Table of crystals that contain strontium with computed maximum atomic spin moments

Here we have 17 crystals that contain strontium. Their maximum atomic spin moments were computed with r2SCAN, using VASP. The crystal structures had been relaxed beforehand, using PBE+U. The formula alone gives the mean atomic mass, so that column does not depend on the calculations. Whether all of these crystals can be made is not something these calculations show. A few of them exist only on paper.

\begin{tabular}{lrr}
\hline
crystal & mean atomic mass (u) & max. spin moment of an atom (μB) \\
\hline
Sr3MnIr2O9 (P6\_3mc) & 56.4 & 3.8 \\
Sr2ZrMnO6 (Fm-3m) & 41.7 & 2.8 \\
Sr2MnF6 (Cmce) & 38.2 & 4.6 \\
Sr5V4O15 (P-3m1) & 36.7 & 0.0 \\
Sr4VMn2O10 (I4/mmm) & 39.5 & 3.2 \\
Sr4In2Co2O9 (Fmmm) & 49.5 & 2.5 \\
SrInNiO4 (Pnma) & 46.4 & 1.9 \\
Sr4Co3ReO12 (P4/mmm) & 45.3 & 3.0 \\
Sr8VPt3O16 (I-4) & 56.9 & 0.9 \\
Sr2Mg2CoF10 (C2/m) & 31.5 & 2.8 \\
SrV2F8 (C2/m) & 31.0 & 1.9 \\
Sr3FeNiO6 (R-3c) & 43.0 & 4.0 \\
SrCr2As2O8 (P1) & 36.1 & 3.7 \\
Sr3CrFeO6 (R-3c) & 42.4 & 4.0 \\
Sr5Cr2BiO10 (I4/mmm) & 50.6 & 2.3 \\
Sr3Cr2IrO9 (C2/c) & 46.9 & 2.6 \\
Sr5Cr3Ni2O14 (C2/m) & 39.0 & 1.9 \\
\hline
\end{tabular}

Sorting the table by maximum atomic spin moment does not bring the mean atomic mass into any clear order. Among the crystals that contain vanadium, 4 in number, the mean maximum atomic spin moment is 1.5 μB. For the other crystals it is 3.1 μB. The maximum atomic spin moment runs from 0.0 μB for Sr5V4O15 up to 4.6 μB for Sr2MnF6.